## Crystals that contain oxygen compared by effective electron masses

Using GLLB-SC in GPAW 26.7.0, effective electron masses were calculated for 19 crystals that contain oxygen, and the table gives the results. The crystal structures were relaxed beforehand with another method, PBEsol. The mean atomic mass is not a result of the calculations but follows directly from the formula.

| crystal | structure | electron mass (mₑ) | mean atomic mass (u) |
|---|---|---|---|
| MgZnO2 | P3m1 | 0.333 | 30.4 |
| MgAl2O4 | spinel | 0.433 | 20.3 |
| SiGeO4 | C222_1 | 0.588 | 27.5 |
| KLiI2O8 | R-3m | 0.742 | 35.7 |
| ZnCdC2O6 | R-3 | 0.670 | 29.8 |
| ZnAlGaO4 | Imma | 0.339 | 32.3 |
| ZnGeO3 | R-3 | 0.274 | 37.2 |
| SiO2 | C2/c | 0.590 | 20.0 |
| Zr3HfO8 | I-42m | 1.061 | 48.3 |
| Al2O3 | P3_121 | 0.468 | 20.4 |
| SrTiO3 | cubic perovskite | 0.731 | 36.7 |
| BaTi2PbO6 | Amm2 | 0.943 | 53.6 |
| CaWO4 | I4_1/a | 4.966 | 48.0 |
| In2SiGeO7 | Cm | 0.358 | 40.2 |
| Ga2O3 | R-3c | 0.272 | 37.5 |
| Si3GeO8 | Pmmm | 0.476 | 23.7 |
| SrTiO3 | P4mm | 0.758 | 36.7 |
| Ti2N2O | Cmc2_1 | 1.017 | 27.9 |
| Si3CO8 | C2 | 0.562 | 18.7 |

In this table the effective electron mass and the mean atomic mass show no clear relation.